**Outward shift of the neighbours and maximum shift of a host atom of point defects in crystals that contain lithium**

The table covers 17 point defects in crystals that contain lithium. Each row gives outward shift of the neighbours and maximum shift of a host atom as calculated with PBEsol, using VASP.

```
crystal,crystal structure,defect,mean outward shift of neighbours (Å),max. shift of a host atom (Å)
Li2Mg3Au,P-3m1,"Mg vacancy (14-fold site), cell of 35 atoms",-0.20,2.194
Li2HfMoO6,R3,"Li vacancy (3-fold site), cell of 39 atoms",0.17,1.294
NaLiNb2O6,R3,"Nb vacancy (site 2 of 2), cell of 39 atoms",-0.22,0.829
Li3Au,Fm-3m,"Li vacancy (next to 4 Au and 4 Li), cell of 31 atoms",-0.34,0.737
Li2CuO2,Immm,"Cu vacancy, cell of 24 atoms",0.17,0.367
Li4TaAlO6,Amm2,"Al-on-Li antisite (5-fold site), cell of 36 atoms",-0.19,0.331
LiAg3O2,Ibam,"Li vacancy, cell of 23 atoms",0.20,0.268
Li2CdSiO4,C2/m,"Li vacancy, −2.4% biaxial strain in the (001) plane, cell of 23 atoms",0.04,0.229
LiRuN,P6_3mc,"N vacancy, +1.6% biaxial strain in the (0001) plane, cell of 23 atoms",-0.06,0.219
Li15Si4,I-43d,"Li vacancy (12-fold site), cell of 37 atoms",-0.06,0.161
Li12WMoN8,P-4m2,"N vacancy (next to 6 Li and 1 Mo), cell of 43 atoms",0.09,0.135
LiBr,I4/mmm,"Li vacancy, +2% biaxial strain in the (001) plane, cell of 31 atoms",0.09,0.116
LiIn2CuSe4,I-4,"Cu-on-Li antisite, cell of 32 atoms",-0.09,0.096
LiAl2Rh,Heusler,"Al-on-Rh antisite, cell of 32 atoms",0.10,0.096
Li2NbSbO6,R3,"Nb-on-Sb antisite, cell of 40 atoms",-0.01,0.073
LiInCuAu,F-43m,"In-on-Au antisite, cell of 32 atoms",0.03,0.068
Li,R-3m,"Li vacancy (site 2 of 2), cell of 47 atoms",-0.03,0.050
```

The Li vacancy in Li has the smallest maximum shift of a host atom, 0.050 Å, and the Mg vacancy in Li2Mg3Au the largest, 2.194 Å. Sorting by outward shift of the neighbours does not bring the maximum shift of a host atom into any clear order in this set. The mean maximum shift of a host atom is 1.000 Å among the crystals that contain gold (there are 3) and 0.305 Å among the others.